Here are the band gap and effective electron mass of 10 crystals that contain antimony, as obtained from LDA calculations with CP2K. Before these calculations, the structures had been relaxed with PBEsol. With LDA, calculated band gaps usually come out below the measured ones.

| crystal | structure | band gap (eV) | electron mass (mₑ) |
|---|---|---|---|
| Al3SbAs2 | P3m1 | 0.4 | 0.2 |
| AlGa3SbAsP2 | Amm2 | 0.4 | 0.1 |
| Al5In2Sb6As | Cm | 0.6 | 0.1 |
| Al3SbAsP | Pmm2 | 0.7 | 0.2 |
| Sc2Al2GaSb5 | Cm | 0.7 | 0.7 |
| Al6Sb5As | Pm | 0.7 | 0.1 |
| Sc2Al2GaSb5 | Cc | 0.7 | 0.6 |
| Al5In2SbAsP5 | Cm | 0.8 | 0.3 |
| Cs2AgSbCl6 | Fm-3m | 1.0 | 0.3 |
| TiCoSb | half-Heusler | 1.1 | 2.1 |

Split the table into the 6 crystals that contain arsenic and the others: the mean band gap is 0.6 eV for the first group and 0.9 eV for the second. There is a tendency for the effective electron mass to be larger where the band gap is larger. The trend breaks for Al6Sb5As and Al3SbAs2. Although Al6Sb5As has the larger band gap of the two (0.7 eV and 0.4 eV), its effective electron mass is smaller, at 0.1 mₑ against 0.2 mₑ. Al5In2SbAsP5 and Sc2Al2GaSb5 (Cm) are another exception: Al5In2SbAsP5 has the larger band gap (0.8 eV against 0.7 eV), yet its effective electron mass is smaller, at 0.3 mₑ compared with 0.7 mₑ for Sc2Al2GaSb5 (Cm).